Calculated band gap and mean nearest-neighbour distance for crystals of space group R3 that contain germanium

For 10 crystals of space group R3 that contain germanium I calculated the band gap and mean nearest-neighbour distance with PBEsol, using Quantum ESPRESSO, and collected the results below.

```json
[
  {"crystal": "InCo4Ge3", "band gap (eV)": 0.00, "mean nearest-neighbour distance (Å)": 2.376},
  {"crystal": "GaCo4Ge3", "band gap (eV)": 0.00, "mean nearest-neighbour distance (Å)": 2.350},
  {"crystal": "Si7Ge", "band gap (eV)": 0.00, "mean nearest-neighbour distance (Å)": 2.350},
  {"crystal": "AlCo4Ge3", "band gap (eV)": 0.00, "mean nearest-neighbour distance (Å)": 2.350},
  {"crystal": "Hf2ZnGeO6", "band gap (eV)": 2.27, "mean nearest-neighbour distance (Å)": 2.058},
  {"crystal": "In2GeSnO6", "band gap (eV)": 1.36, "mean nearest-neighbour distance (Å)": 2.003},
  {"crystal": "Cd2GeSnO6", "band gap (eV)": 0.88, "mean nearest-neighbour distance (Å)": 1.983},
  {"crystal": "AlInGeSnO6", "band gap (eV)": 1.38, "mean nearest-neighbour distance (Å)": 1.962},
  {"crystal": "ZnCdGe2O6", "band gap (eV)": 1.96, "mean nearest-neighbour distance (Å)": 1.930},
  {"crystal": "WGe3Pb3O12", "band gap (eV)": 3.63, "mean nearest-neighbour distance (Å)": 1.858}
]
```

There is a rough inverse trend. A larger mean nearest-neighbour distance usually comes with a smaller band gap. This does not hold for Hf2ZnGeO6 and Cd2GeSnO6, though: the mean nearest-neighbour distance of Hf2ZnGeO6 is larger (2.058 Å compared with 1.983 Å), yet its band gap is larger than that of Cd2GeSnO6 (2.27 eV compared with 0.88 eV). The mean nearest-neighbour distance runs from 1.858 Å for WGe3Pb3O12 up to 2.376 Å for InCo4Ge3. One thing to remember: PBEsol tends to underestimate band gaps relative to measurement. These results don't show whether each crystal can be made. Some have only been described on paper.